### Calculated density, maximum zone-centre phonon frequency without LO shift, minimum optical phonon frequency and formation energy for crystals of space group Pm-3m

Below are 7 crystals of space group Pm-3m. For each, the density, maximum zone-centre phonon frequency without LO shift, minimum optical phonon frequency and formation energy are given. The values come from PET-OMat-S calculations in UPET 0.3.1.

```
crystal,density (g/cm³),"max. phonon at Γ, no LO shift (cm⁻¹)",min. optical phonon at Γ (cm⁻¹),formation energy (eV/atom)
Mg3AsH3,2.08,627.0,-301,-0.05
YC6,4.07,1518.6,-638,1.93
Mg3PH3,1.58,632.5,-277,-0.14
YP6,2.48,542.8,-174,0.84
Ti3InN4,6.21,621.3,132,-1.04
Mg3SbH3,2.27,658.3,-444,0.23
Ni3HgC,11.12,477.7,110,0.10
```

The maximum zone-centre phonon frequency without LO shift and the minimum optical phonon frequency tend to move in opposite directions. A higher maximum zone-centre phonon frequency without LO shift usually comes with a lower minimum optical phonon frequency. Not every pair fits. For Mg3PH3 the maximum zone-centre phonon frequency without LO shift is 632.5 cm⁻¹ and the minimum optical phonon frequency is −277 cm⁻¹. For Mg3AsH3 they are 627.0 cm⁻¹ and −301 cm⁻¹. The minimum optical phonon frequency of Mg3PH3 is higher, although its maximum zone-centre phonon frequency without LO shift is higher. Same maximum zone-centre phonon frequency without LO shift, nearly: 627.0 cm⁻¹ for Mg3AsH3, 621.3 cm⁻¹ for Ti3InN4. The minimum optical phonon frequency, however, is −301 cm⁻¹ and 132 cm⁻¹. In this table a negative frequency stands for an imaginary one. An imaginary frequency means the structure is not stable in this form.